The table below lists the substitution energy and change in volume per atom of 7 tin-doped crystals, all calculated with r2SCAN+rVV10 in the unnamed plane-wave code.

```
crystal  crystal structure                      defect  substitution energy (eV)  change in volume (%)
MnNiF6                 R-3  Sn-doped, cell of 32 atoms                    -0.002                   3.1
In2O3                 R-3c  Sn-doped, cell of 40 atoms                     0.636                   0.6
PbSb2O6              P-31m  Sn-doped, cell of 54 atoms                     0.820                  -1.1
InSe              P6_3/mmc  Sn-doped, cell of 32 atoms                     1.490                   0.7
VO2               P4_2/mnm  Sn-doped, cell of 24 atoms                     2.703                   3.2
FeSi             CsCl type  Sn-doped, cell of 32 atoms                     3.255                   3.0
NbVO5                   Cm  Sn-doped, cell of 28 atoms                     6.338                  -0.2
```

Looking down the substitution energy column, the largest value belongs to Sn-doped NbVO5 (6.338 eV) and the smallest to Sn-doped MnNiF6 (-0.002 eV). Sorting by change in volume per atom leaves the substitution energy scattered without a clear pattern.

The defect energies are for neutral defects, with atoms exchanged with the pure elements.